**Calculated maximum gap near the Fermi level and substitution energy across arsenic-doped crystals**

Below are calculated maximum gap near the Fermi level and substitution energy for 6 arsenic-doped crystals. The calculations used LDA and ran in GPAW.

\begin{tabular}{lrrrr}
\hline
crystal & crystal structure & defect & max. gap near the Fermi level (eV) & substitution energy (eV) \\
\hline
Si5Ge & P2/m & As-doped, cell of 24 atoms & 0.24 & 0.34 \\
W2Se3S & P3m1 & As-doped, cell of 24 atoms & 0.63 & 1.44 \\
HfSiC2 & R3m & As-doped, cell of 28 atoms & 1.23 & -0.54 \\
SiGe & R-3m & As-doped, cell of 28 atoms & 0.34 & 0.49 \\
GaP & zinc blende & As-doped, cell of 32 atoms & 1.42 & 0.18 \\
Mg3SeS2 & P3m1 & As-doped, cell of 24 atoms & 1.94 & 3.62 \\
\hline
\end{tabular}

The maximum gap near the Fermi level ranges from 0.24 eV for As-doped Si5Ge up to 1.94 eV for As-doped Mg3SeS2. In this set, the maximum gap near the Fermi level does not track the substitution energy. The two seem unrelated. The 3 crystals that contain silicon have a mean maximum gap near the Fermi level of 0.60 eV. The others average 1.33 eV. Each defect is neutral. Its energy is given for atoms exchanged with the pure elements.